Mean nearest-neighbour distance, Poisson's ratio and bulk modulus of elemental crystals

The table below lists the mean nearest-neighbour distance, Poisson's ratio and bulk modulus of 9 elemental crystals, all calculated with PBEsol in CP2K 2026.2.

```
crystal  structure  mean nearest-neighbour distance (Å)  Poisson's ratio  bulk modulus (GPa)
Ru             hcp                                2.644           0.2439               349.3
Zr             hcp                                3.165           0.3739                99.7
Ge         diamond                                2.492           0.2255                62.6
Ti             hcp                                2.847           0.3508               119.5
Zr          P6/mmm                                2.970           0.3155               101.4
C          diamond                                1.544           0.0731               440.7
W              bcc                                2.733           0.2872               325.7
Ta             bcc                                2.843           0.3471               206.1
Si         diamond                                2.361           0.2243                90.9
```

There is a clear tendency here: where the Poisson's ratio is higher, the mean nearest-neighbour distance is usually larger too. Compare Ti and Zr (P6/mmm). Ti has the higher Poisson's ratio, 0.3508 against 0.3155. But its mean nearest-neighbour distance, 2.847 Å, is smaller than the 2.970 Å of Zr (P6/mmm).